### Electron affinity, ionisation energy and band gap of films with (11-20) faces

We tabulate the electron affinity, ionisation energy and band gap for 11 films with (11-20) faces. Every entry was calculated. The method is HSE06, and the program is VASP. The crystal structures were relaxed beforehand with PBE.

\begin{tabular}{lrrrrr}
\hline
crystal & crystal structure & film & electron affinity (eV) & ionisation energy (eV) & band gap (eV) \\
\hline
Ba2ScTaS6(11-20) & R-3 & 7.1 Å & 4.19 & 6.527 & 2.3 \\
InAlN2(11-20) & P3m1 & 8.3 Å & 3.97 & 5.981 & 2.0 \\
AlAs(11-20) & wurtzite & 8.1 Å & 3.55 & 5.968 & 2.4 \\
Al2PN(11-20) & R3m & 7.0 Å & 3.60 & 5.794 & 2.2 \\
AlIn2As3(11-20) & P3m1 & 4.3 Å & 3.37 & 5.714 & 2.3 \\
AlN(11-20) & P6\_3/mmc & 6.6 Å & 2.54 & 5.621 & 3.1 \\
In3SbP2(11-20) & P3m1 & 6.6 Å & 4.25 & 5.403 & 1.1 \\
GaIn2As3(11-20) & P3m1 & 8.6 Å & 3.86 & 5.350 & 1.5 \\
SiGe(11-20) & P-3m1 & 7.9 Å, H-capped & 3.06 & 5.163 & 2.1 \\
GaInSb2(11-20) & R3m & 6.8 Å & 4.29 & 4.974 & 0.7 \\
CaMgAl4Si4(11-20) & – & 8 Å, Mg at the surface & 4.01 & 4.543 & 0.5 \\
\hline
\end{tabular}

Of all crystals here, AlN(11-20) has the largest band gap. Its value is 3.1 eV. The smallest band gap is that of CaMgAl4Si4(11-20), at 0.5 eV. Crystals with a larger band gap mostly have a smaller electron affinity. This is a tendency, not a strict rule. Compare Ba2ScTaS6(11-20) with GaIn2As3(11-20). The band gap is larger for Ba2ScTaS6(11-20), at 2.3 eV against 1.5 eV. The electron affinity of Ba2ScTaS6(11-20), 4.19 eV, is nevertheless larger than that of GaIn2As3(11-20), 3.86 eV. Consider the 3 crystals that contain nitrogen. On average their band gap is 2.4 eV. The other crystals average 1.6 eV.